Computed c-axis Drude plasma energy and Debye temperature of selected crystals that contain nickel

Below are the c-axis Drude plasma energy and Debye temperature of 7 crystals that contain nickel, each obtained from a PBEsol calculation in Quantum ESPRESSO.

```
crystal           c-axis Drude plasma energy (eV)  elastic Debye temperature (K)
CoNiSi4 (P4/mmm)                            5.324                            580
Al2NiRh (P4/mmm)                            5.225                            494
NbNi2Rh (P4/mmm)                            2.899                            490
NiMo (P4/mmm)                               5.923                            452
ZnNi (P4/mmm)                               7.971                            423
Ni2Si (I4/mmm)                              8.306                            402
NiSb (NiAs type)                            5.986                            328
```

For Ni2Si the c-axis Drude plasma energy is 8.306 eV, the highest c-axis Drude plasma energy listed. For NbNi2Rh it is 2.899 eV, the lowest c-axis Drude plasma energy listed. In most cases, the Debye temperature is lower where the c-axis Drude plasma energy is higher. One case against the trend: for CoNiSi4 the c-axis Drude plasma energy is 5.324 eV and the Debye temperature is 580 K, for NbNi2Rh the c-axis Drude plasma energy is 2.899 eV and the Debye temperature is 490 K. The higher c-axis Drude plasma energy here comes with the higher Debye temperature.